What follows is a table of transverse speed of sound, Young's modulus and band gap for 14 crystals of space group C2/m that contain sulfur, computed with PBEsol in the unnamed plane-wave code.

```
crystal	transverse speed of sound (km/s)	Young's modulus (GPa)	band gap (eV)
Mg5SeS4	4.1	127	2.4
Ca2Mg4TeS5	3.6	103	1.6
PbSbS2Br	1.7	41	1.1
Al2GaCu3S6	2.5	64	0.9
CdPbS2	2.0	75	0.5
Al2NiS4	3.5	113	0.4
NaIn3Ag2S6	2.2	70	0.3
GaInS3	2.1	54	0.3
Ti2NiS4	3.8	161	0.0
V2NiS4	3.8	175	0.0
CdSn5S6	2.2	67	0.0
Sn5PbS6	2.4	82	0.0
Mg2Zn2SiGeS8	2.7	68	0.0
Nb2S5	2.1	34	0.0
```

Mostly, the crystals with a higher Young's modulus also show a higher transverse speed of sound. An exception shows up with CdPbS2, whose Young's modulus of 75 GPa is higher than that of Al2GaCu3S6 (64 GPa). Its transverse speed of sound, 2.0 km/s, is nonetheless lower than the 2.5 km/s of Al2GaCu3S6. Of all entries, V2NiS4 shows the highest Young's modulus, 175 GPa, and Nb2S5 the lowest, 34 GPa. The 3 crystals that contain nickel have a mean Young's modulus of 150 GPa, the others one of 71 GPa.